### Computed elastic constant C13, shear modulus, elastic constant C11 and maximum zone-centre phonon frequency without LO shift of crystals that contain phosphorus

This table lists elastic constant C13, shear modulus, elastic constant C11 and maximum zone-centre phonon frequency without LO shift for 11 crystals that contain phosphorus. All values were calculated with PET-OMAD-S in UPET 0.3.1.

```json
[
  {"crystal": "V6PN2", "structure": "P312", "C13 (GPa)": 171, "shear modulus (GPa)": 98.5, "C11 (GPa)": 327.2, "max. phonon at Γ, no LO shift (cm⁻¹)": 654},
  {"crystal": "In3Sb2P", "structure": "P3m1", "C13 (GPa)": 28, "shear modulus (GPa)": 20.7, "C11 (GPa)": 77.5, "max. phonon at Γ, no LO shift (cm⁻¹)": 291},
  {"crystal": "Cd2PI", "structure": "P3m1", "C13 (GPa)": 11, "shear modulus (GPa)": 11.9, "C11 (GPa)": 71.3, "max. phonon at Γ, no LO shift (cm⁻¹)": 317},
  {"crystal": "Hf2Si2PI", "structure": "P4mm", "C13 (GPa)": 30, "shear modulus (GPa)": 44.2, "C11 (GPa)": 203.2, "max. phonon at Γ, no LO shift (cm⁻¹)": 358},
  {"crystal": "LiNi2P2", "structure": "I4/mmm", "C13 (GPa)": 97, "shear modulus (GPa)": 42.1, "C11 (GPa)": 199.0, "max. phonon at Γ, no LO shift (cm⁻¹)": 482},
  {"crystal": "V2WP3", "structure": "P-62c", "C13 (GPa)": 157, "shear modulus (GPa)": 131.9, "C11 (GPa)": 291.7, "max. phonon at Γ, no LO shift (cm⁻¹)": 457},
  {"crystal": "TaReMoP3", "structure": "P-6", "C13 (GPa)": 212, "shear modulus (GPa)": 106.3, "C11 (GPa)": 296.7, "max. phonon at Γ, no LO shift (cm⁻¹)": 414},
  {"crystal": "Mg2GeSnP4", "structure": "I-4", "C13 (GPa)": 51, "shear modulus (GPa)": 26.7, "C11 (GPa)": 87.9, "max. phonon at Γ, no LO shift (cm⁻¹)": 370},
  {"crystal": "ScCdPS", "structure": "R3m", "C13 (GPa)": 54, "shear modulus (GPa)": 9.8, "C11 (GPa)": 77.9, "max. phonon at Γ, no LO shift (cm⁻¹)": 341},
  {"crystal": "Zr4AuP", "structure": "P4/mcc", "C13 (GPa)": 98, "shear modulus (GPa)": 32.0, "C11 (GPa)": 154.7, "max. phonon at Γ, no LO shift (cm⁻¹)": 309},
  {"crystal": "ZnAlPS", "structure": "R3m", "C13 (GPa)": 43, "shear modulus (GPa)": 39.6, "C11 (GPa)": 137.5, "max. phonon at Γ, no LO shift (cm⁻¹)": 454}
]
```

Crystals with a higher elastic constant C11 mostly have a higher elastic constant C13 as well. Compare Hf2Si2PI with ScCdPS. The elastic constant C11 of Hf2Si2PI, 203.2 GPa, is higher than the 77.9 GPa of ScCdPS. The elastic constant C13 of Hf2Si2PI, 30 GPa, is lower than the 54 GPa of ScCdPS. This goes against the tendency. The elastic constant C13 ranges from 11 GPa for Cd2PI to 212 GPa for TaReMoP3. These calculations do not show whether each crystal can be made. Some of them exist only on paper.